For 20 crystals of four elements, the minimum optical phonon frequency, maximum zone-centre phonon frequency without LO shift and formation energy were calculated with MACE-MPA-0 in MACE. The results are given in the following table.

| crystal | min. optical phonon at Γ (cm⁻¹) | max. phonon at Γ, no LO shift (cm⁻¹) | formation energy (eV/atom) |
|---|---|---|---|
| LuYSc2O6 (P4/mmm) | -225.89 | 826.99 | -3.1360 |
| SrHf2PbO6 (I4mm) | -110.89 | 788.26 | -3.1278 |
| CsNaNb2O6 (P4/mmm) | -269.07 | 782.57 | -2.4341 |
| ZrTiSn2O6 (R3m) | 42.26 | 728.72 | -2.4906 |
| ScNbPb2O6 (P4/mmm) | -208.89 | 714.82 | -2.3697 |
| Sr2HfTaO6 (I4/m) | -44.82 | 694.65 | -3.2662 |
| RbKSb2O6 (P4/mmm) | 121.74 | 687.28 | -1.6061 |
| HfTiNb2N4 (Pmm2) | 124.83 | 606.93 | -1.4108 |
| ScIn3Cd2O8 (R-3m) | 84.47 | 573.61 | -1.9366 |
| SrLi4CS (P-6m2) | -64.11 | 541.99 | -0.0732 |
| HfTaCN (P4/mmm) | 111.02 | 527.93 | -1.1154 |
| ZnBeCd2Se4 (Pm) | 26.30 | 454.80 | -0.6204 |
| AlGa2AsP2 (I-4m2) | 82.95 | 410.58 | -0.4677 |
| Li2AlAuAs2 (R3m) | 40.91 | 378.48 | -0.4356 |
| CuHgTeS (P-4m2) | 15.31 | 250.44 | -0.1212 |
| NbWMo2Ge8 (Pmmm) | 86.47 | 250.41 | -0.1381 |
| TiCo2Pt2Ge (P-6m2) | -47.88 | 239.05 | -0.3120 |
| Fe2CoNi3Pt2 (Pmmm) | 97.47 | 236.90 | -0.1546 |
| Sr4GeTe4Se (R3m) | -51.42 | 162.16 | -1.4241 |
| In3Ag2Au3Pd4 (Imm2) | 53.53 | 151.47 | -0.3182 |

The data indicate that maximum zone-centre phonon frequency without LO shift and formation energy tend to move in opposite directions. A higher maximum zone-centre phonon frequency without LO shift is mostly accompanied by a lower formation energy. The tendency is not followed by SrLi4CS and Sr4GeTe4Se. Here SrLi4CS has the higher maximum zone-centre phonon frequency without LO shift, 541.99 cm⁻¹ compared with 162.16 cm⁻¹, while its formation energy of -0.0732 eV/atom is higher than the value of -1.4241 eV/atom for Sr4GeTe4Se.

Averaged over the 8 crystals that contain oxygen, the formation energy is -2.5459 eV/atom. For the others, the average is -0.5493 eV/atom. The highest formation energy in the table belongs to SrLi4CS (-0.0732 eV/atom). The lowest belongs to Sr2HfTaO6 (-3.2662 eV/atom). Despite closely similar values of maximum zone-centre phonon frequency without LO shift (694.65 cm⁻¹ for Sr2HfTaO6, 687.28 cm⁻¹ for RbKSb2O6), the formation energy is -3.2662 eV/atom for Sr2HfTaO6 and -1.6061 eV/atom for RbKSb2O6. Where a frequency in this table is negative, it represents an imaginary mode. A structure with such a mode is not stable in this form.